Calculations with r2SCAN in VASP gave the density and entropy at 298 K of 10 crystals of two elements, which the table reports. The column of mean atomic mass is derived from the formula alone.

| crystal | structure | mean atomic mass (u) | density (g/cm³) | entropy at 298 K (J/(K·mol of atoms)) |
|---|---|---|---|---|
| CaSi2 | P4_332 | 32.1 | 2.5 | 27.88 |
| NiSi2 | fluorite | 38.3 | 4.9 | 20.89 |
| Si3Ge | Fmm2 | 39.2 | 3.0 | 22.32 |
| Mg2Ge | P4/nmm | 40.4 | 3.3 | 32.86 |
| V3Cr | Fm-3m | 51.2 | 6.7 | 27.10 |
| Mn3Fe | Cu3Au type | 55.2 | 8.9 | 28.42 |
| MnFe | P4/mmm | 55.4 | 9.0 | 27.91 |
| MgTe | R3m | 76.0 | 3.7 | 37.43 |
| InAs | rock salt | 94.9 | 6.9 | 44.45 |
| In2Pd | antifluorite | 112.0 | 8.5 | 42.68 |

In the table, the entropy at 298 K of InAs (44.45 J/(K·mol of atoms)) is the highest, and that of NiSi2 (20.89 J/(K·mol of atoms)) the lowest. Ordering the crystals by mean atomic mass shows that the entropy at 298 K is generally higher where the mean atomic mass is higher. The tendency does not hold for Si3Ge compared with CaSi2. Although the mean atomic mass of Si3Ge is higher, at 39.2 u against 32.1 u, its entropy at 298 K of 22.32 J/(K·mol of atoms) is lower than the 27.88 J/(K·mol of atoms) of CaSi2. Averaged over the 3 crystals that contain silicon, the entropy at 298 K is 23.70 J/(K·mol of atoms). For the remaining crystals it is 34.41 J/(K·mol of atoms).